# Volume per atom and density of crystals that contain gallium

Below, the table shows the volume per atom and density of 14 crystals that contain gallium, as we calculate them with PBEsol in VASP. Unlike the other columns, the mean atomic mass is not a calculated result but follows from the formula.

| crystal | structure | volume per atom (Å³) | mean atomic mass (u) | density (g/cm³) |
|---|---|---|---|---|
| Ga2In4Sb3As3 | Cm | 29.377 | 99.06 | 5.60 |
| Ga4GeSn3 | I-42m | 21.485 | 88.46 | 6.84 |
| YGaInN3 | Imm2 | 12.198 | 52.58 | 7.16 |
| AlGaSiO | P3m1 | 17.587 | 35.20 | 3.32 |
| Al3GaSb3As | Pm | 27.454 | 73.86 | 4.47 |
| Rb2GaAuCl6 | Fm-3m | 25.366 | 65.03 | 4.26 |
| Zr10AlGaSi6 | P-31m | 18.048 | 65.41 | 6.02 |
| MgGa2SiAs4 | I-42m | 23.084 | 61.44 | 4.42 |
| Ga4In2Sb3AsP2 | P1 | 26.289 | 84.22 | 5.32 |
| GaIn2BTe6 | P-6m2 | 29.236 | 107.58 | 6.11 |
| CsGaF4 | I-4m2 | 19.682 | 46.44 | 3.92 |
| AlGa3Sb2N2 | Cmm2 | 18.467 | 63.46 | 5.71 |
| GaIn2Te3 | C2/m | 27.687 | 113.69 | 6.82 |
| Sc2AlGaCd2O8 | Pm | 12.040 | 38.53 | 5.31 |

At 29.377 Å³, the volume per atom of Ga2In4Sb3As3 is the largest volume per atom in the table. The smallest volume per atom belongs to Sc2AlGaCd2O8, with 12.040 Å³. Crystals with a larger volume per atom tend to have a higher mean atomic mass as well. Compared with Zr10AlGaSi6, MgGa2SiAs4 goes against the trend. It has a larger volume per atom, 23.084 Å³ instead of 18.048 Å³, and still its mean atomic mass of 61.44 u is lower than the 65.41 u of Zr10AlGaSi6. Al3GaSb3As and GaIn2Te3 have nearly the same volume per atom (27.454 Å³ and 27.687 Å³), but their mean atomic masses differ clearly (73.86 u and 113.69 u).